# A comparison of electron affinity and band gap among films with (100) faces

The following table summarises calculated electron affinity and band gap for 8 films with (100) faces, obtained with optB88-vdW in CP2K. Structural relaxation had been carried out with r2SCAN before the properties were calculated.

| crystal | crystal structure | film | electron affinity (eV) | band gap (eV) |
|---|---|---|---|---|
| RhP2(100) | P2_1/c | 15.8 Å | 5.3 | 0.15 |
| GaIn4Sb5(100) | I-4m2 | 7.0 Å | 4.5 | 0.19 |
| Ga5AsP3N(100) | Imm2 | 7.5 Å | 4.7 | 0.45 |
| Sc5InN6(100) | C2/m | 9.6 Å | 3.1 | 0.69 |
| AlGa2SbAs2(100) | I-4m2 | 4.1 Å | 4.0 | 1.06 |
| ZrS2(100) | Pca2_1 | 6.4 Å | 3.5 | 1.23 |
| HfTiO4(100) | I-4m2 | 5.8 Å | 4.4 | 2.54 |
| HfO2(100) | P4_2/nmc | 5.3 Å | 2.5 | 2.66 |

In these crystals, a larger band gap generally goes along with a smaller electron affinity. Comparing HfTiO4(100) with Sc5InN6(100) shows a departure from the tendency: HfTiO4(100) has the larger band gap (2.54 eV versus 0.69 eV) but the larger electron affinity (4.4 eV versus 3.1 eV).